Below are the defect formation energy and maximum shift of a host atom of 7 zinc vacancies. The calculations used PBE as implemented in VASP.

| crystal | crystal structure | defect | defect formation energy (eV) | max. shift of a host atom (Å) |
|---|---|---|---|---|
| MgZn4O5 | Cm | Zn vacancy (site 4 of 4), cell of 29 atoms | 5.43 | 0.245 |
| ZnSnN2 | R3m | Zn vacancy, cell of 27 atoms | 4.21 | 0.232 |
| ZnAu2SiO4 | P-3m1 | Zn vacancy, cell of 31 atoms | 4.68 | 0.114 |
| ZnBeO2 | I-42d | Zn vacancy, cell of 31 atoms | 4.67 | 0.186 |
| MgZnSe2 | R-3m | Zn vacancy, cell of 27 atoms | 2.00 | 0.127 |
| Zn3CdO4 | P3m1 | Zn vacancy (site 3 of 3), cell of 31 atoms | 5.08 | 0.238 |
| ZnSe | zinc blende | Zn vacancy, cell of 31 atoms | 1.84 | 0.101 |

Compared pair by pair, the crystal whose defect formation energy is higher usually has the larger maximum shift of a host atom too. The tendency does not hold for the Zn vacancy in ZnAu2SiO4 and the Zn vacancy in ZnSnN2. Although the Zn vacancy in ZnAu2SiO4 has a higher defect formation energy (4.68 eV against 4.21 eV), its maximum shift of a host atom of 0.114 Å is smaller than the 0.232 Å of the Zn vacancy in ZnSnN2. The Zn vacancy in MgZn4O5 has the largest maximum shift of a host atom in the table, 0.245 Å, and the Zn vacancy in ZnSe has the smallest maximum shift of a host atom, 0.101 Å. The defect formation energy hardly separates the Zn vacancy in ZnAu2SiO4 (4.68 eV) from the Zn vacancy in ZnBeO2 (4.67 eV). Their maximum shifts of a host atom, 0.114 Å and 0.186 Å, are clearly apart. The defects are neutral. Their energies refer to atoms exchanged with the pure elements.